# Computed formation energy and mean nearest-neighbour distance for a set of crystals that contain copper

Listed below are 7 crystals that contain copper with their formation energy and mean nearest-neighbour distance, calculated in MACE at the MACE-MPA-0 level.

```
crystal             formation energy (eV/atom)  mean nearest-neighbour distance (Å)
ScAlCu2O4 (C2/m)                         -2.30                               1.8947
Gd2CuS4 (I4/mmm)                         -1.35                               2.4873
Cu3Si (Cu3Au type)                       -0.05                               2.5718
GaCu (P3m1)                               0.02                               2.5860
Al2CuAg (P3m1)                           -0.02                               2.6516
Al2Cu (Cmcm)                             -0.06                               2.6743
NiCu2Hg (P4/mmm)                          0.14                               2.6820
```

NiCu2Hg shows the highest formation energy in the table, 0.14 eV/atom. The lowest formation energy, -2.30 eV/atom, belongs to ScAlCu2O4. As a tendency, the crystals with the larger mean nearest-neighbour distances also have the higher formation energies. Al2Cu and GaCu depart from this tendency. The mean nearest-neighbour distance of Al2Cu is larger (2.6743 Å against 2.5860 Å), but its formation energy is lower (-0.06 eV/atom against 0.02 eV/atom).